### Computed Poisson's ratio, volume per atom and bulk modulus for a set of crystals of space group I-4m2

For 17 crystals of space group I-4m2, the Poisson's ratio, volume per atom and bulk modulus were calculated with MACE-MPA-0, using MACE 0.3.16. The results are given in the table below.

| crystal | Poisson's ratio | volume per atom (Å³) | bulk modulus (GPa) |
|---|---|---|---|
| YScIn2N4 | 0.2683 | 13.108 | 168.78 |
| Ga3As2P | 0.2718 | 22.679 | 71.36 |
| MnCoSb | 0.2820 | 16.813 | 116.10 |
| FeCoNi2 | 0.2903 | 11.222 | 192.57 |
| ErScP2O8 | 0.2964 | 11.499 | 139.99 |
| Zn3Se2S | 0.3004 | 22.529 | 60.82 |
| AlIn2P3 | 0.3057 | 24.494 | 78.84 |
| Al3SbAs2 | 0.3087 | 25.261 | 67.31 |
| AlIn2SbAs2 | 0.3140 | 29.302 | 53.26 |
| MgTi2Ga | 0.3337 | 17.484 | 94.02 |
| Mg3Te2Se | 0.3441 | 31.676 | 40.05 |
| LaScAs2O8 | 0.3444 | 13.840 | 111.12 |
| Sc5Al2N7 | 0.3587 | 13.363 | 152.89 |
| ZnGaCuIr | 0.3603 | 13.713 | 162.55 |
| CdHg4S5 | 0.3611 | 26.974 | 48.93 |
| HfSi4Ge2C3 | 0.3745 | 15.117 | 109.47 |
| ErCoAgB2 | 0.4068 | 12.517 | 137.63 |

In this table, the bulk modulus and the Poisson's ratio show no clear relation to each other. Two crystals with nearly equal bulk modulus are ErScP2O8 (139.99 GPa) and ErCoAgB2 (137.63 GPa). Their Poisson's ratio still differs clearly: 0.2964 for ErScP2O8, 0.4068 for ErCoAgB2. Averaged over the 3 crystals that contain phosphorus, the Poisson's ratio is 0.2913, compared with 0.3319 for the rest.

The calculations do not establish that every crystal here can be made, and a few exist only on paper.